Below are 10 point defects in crystals that contain arsenic. The maximum gap near the Fermi level and defect formation energy in the table come from PBEsol calculations run in VASP 6.6.1.

| crystal | crystal structure | defect | max. gap near the Fermi level (eV) | defect formation energy (eV) |
|---|---|---|---|---|
| Ga2AsP | P-4m2 | As-on-Ga antisite, cell of 32 atoms | 0.21 | 2.2 |
| Ga3B2As5 | R3m | B-on-As antisite (site 4 of 5), cell of 30 atoms | 0.30 | 3.1 |
| GaInAsP | I2_12_12_1 | As vacancy, cell of 31 atoms | 0.31 | 2.6 |
| Ga2In2AsP3 | Pmm2 | As-on-P antisite (site 2 of 2), cell of 32 atoms | 0.52 | 0.1 |
| AlGaIn4As2P4 | C222 | Ga-on-In antisite (site 1 of 2), cell of 24 atoms | 0.56 | -0.3 |
| Al4GaSbAs4 | R3m | Ga interstitial, cell of 41 atoms | 0.65 | 1.9 |
| Ag3AsS3 | R3c | As interstitial, cell of 29 atoms | 0.69 | 0.9 |
| Ga7As3P4 | R3 | P interstitial, cell of 43 atoms | 0.76 | 3.3 |
| Na3As | P6_3/mmc | Na-on-As antisite, cell of 24 atoms | 0.76 | 1.8 |
| Al3SbAs2 | Imm2 | Sb-on-As antisite, cell of 30 atoms | 0.95 | 0.7 |

The P interstitial in Ga7As3P4 has the highest defect formation energy in the table at 3.3 eV, and the Ga-on-In antisite in AlGaIn4As2P4 the lowest defect formation energy at -0.3 eV. Sorting by maximum gap near the Fermi level does not put the defect formation energy in any recognizable order. Split the table into the 3 crystals that contain aluminium and the others: the mean defect formation energy is 0.8 eV for the first group and 2.0 eV for the second.

Defects are taken as neutral, and atoms removed or added are exchanged with the pure elements.